## Fluorine vacancies and their calculated outward shift of the neighbours and defect formation energy

The table below lists the outward shift of the neighbours and defect formation energy of 9 fluorine vacancies, calculated with SevenNet-l3i5 in SevenNet 0.13.0.

| crystal | crystal structure | defect | mean outward shift of neighbours (Å) | defect formation energy (eV) |
|---|---|---|---|---|
| Li2TiF6 | P4_2/mnm | F vacancy (site 1 of 2), cell of 35 atoms | 0.268 | 4.340 |
| KBe2BO3F2 | R32 | F vacancy, cell of 35 atoms | 0.510 | 5.481 |
| Rb2IrF6 | P-3m1 | F vacancy, cell of 26 atoms | −0.069 | 3.566 |
| LaMg2Te3F | P-6m2 | F vacancy, +1.6% biaxial strain in the (0001) plane, cell of 27 atoms | 0.159 | 4.892 |
| LaOF | R-3m | F vacancy, cell of 23 atoms | −0.032 | 6.226 |
| CaPbF4 | R-3m | F vacancy (next to 1 Ca, 6 F and 3 Pb), −1% biaxial strain in the (0001) plane, cell of 23 atoms | −0.012 | 4.819 |
| Mg3CdF8 | Pmmm | F vacancy (site 2 of 4), cell of 35 atoms | 0.265 | 5.186 |
| MgZnF4 | Cmmm | F vacancy (next to 2 Mg and 1 Zn), −2% biaxial strain in the (001) plane, cell of 23 atoms | −0.133 | 5.913 |
| KH3F4 | R-3c | F vacancy (next to 3 H), cell of 31 atoms | 0.197 | 5.887 |

No clear connection between the outward shift of the neighbours and the defect formation energy can be discerned in these data. Among these crystals, the outward shift of the neighbours is largest for the F vacancy in KBe2BO3F2 (0.510 Å) and smallest for the F vacancy in MgZnF4 (−0.133 Å).